## Computed values for single layers: mean nearest-neighbour distance and band gap

What follows is a table of 10 single layers. The mean nearest-neighbour distance and band gap given for each were calculated in the unnamed code with rVV10.

| crystal | mean nearest-neighbour distance (Å) | band gap (eV) |
|---|---|---|
| Zr2TiWTe8 | 2.832 | 0.0 |
| Cd2AsPSe6 | 2.410 | 0.9 |
| NbW2S6 | 2.445 | 0.0 |
| HfTiSe4 | 2.622 | 0.0 |
| CdAgSb3 | 2.922 | 0.0 |
| Bi5Sb3Se6S6 | 2.713 | 0.8 |
| NbMoS4 | 2.454 | 0.0 |
| SnAs2Te2Se2 | 2.844 | 0.3 |
| Bi4Sb2Te9 | 3.105 | 0.7 |
| PbBr2 | 3.083 | 2.7 |

The mean nearest-neighbour distance spans a range from 2.410 Å for Cd2AsPSe6 up to 3.105 Å for Bi4Sb2Te9. If one sorts the table by band gap, the mean nearest-neighbour distance shows no clear pattern along the list.